## Values of maximum zone-centre phonon frequency without LO shift and Young's modulus across crystals of two elements

Using MACE 0.3.16 at the MACE-MPA-0+D3(BJ) level, we calculated the maximum zone-centre phonon frequency without LO shift and Young's modulus of 16 crystals of two elements. The table summarizes the results. The column of mean atomic mass is derived from the formula alone.

| crystal | structure | max. phonon at Γ, no LO shift (cm⁻¹) | mean atomic mass (u) | Young's modulus (GPa) |
|---|---|---|---|---|
| CdSe | zinc blende | 158.4 | 95.69 | 30.3 |
| CdSe | wurtzite | 174.8 | 95.69 | 32.0 |
| InSe | P-6m2 | 223.2 | 96.90 | 36.4 |
| NaN3 | R-3m | 2214.1 | 16.25 | 40.5 |
| B2S3 | P3_121 | 902.8 | 23.56 | 47.9 |
| InS | P6_3/mmc | 303.5 | 73.44 | 59.0 |
| HfSe2 | CdI2 type | 212.4 | 112.14 | 60.5 |
| AlSb | wurtzite | 294.4 | 74.37 | 64.5 |
| ZnSe | wurtzite | 212.0 | 72.18 | 69.4 |
| Sn3N4 | P6_3/m | 730.1 | 58.88 | 99.8 |
| HfO2 | I4_1/amd | 581.0 | 70.16 | 125.0 |
| BSb | zinc blende | 462.3 | 66.28 | 149.8 |
| GeO2 | rutile | 794.4 | 34.88 | 333.3 |
| SiC | zinc blende | 761.5 | 20.05 | 388.8 |
| SiO2 | rutile | 944.1 | 20.03 | 511.2 |
| BN | wurtzite | 1096.3 | 12.41 | 788.1 |

- Among these crystals, the maximum zone-centre phonon frequency without LO shift of NaN3 is highest, at 2214.1 cm⁻¹. That of CdSe (zinc blende) is lowest, at 158.4 cm⁻¹.
- In most cases, the maximum zone-centre phonon frequency without LO shift is lower where the mean atomic mass is higher.
- HfSe2 departs from this trend: its mean atomic mass of 112.14 u exceeds the 95.69 u of CdSe (zinc blende), yet its maximum zone-centre phonon frequency without LO shift of 212.4 cm⁻¹ is higher than the 158.4 cm⁻¹ of CdSe (zinc blende).
- The comparison of InSe with ZnSe shows the same kind of deviation, as InSe has a higher mean atomic mass, 96.90 u compared with 72.18 u, and nevertheless a higher maximum zone-centre phonon frequency without LO shift, 223.2 cm⁻¹ compared with 212.0 cm⁻¹.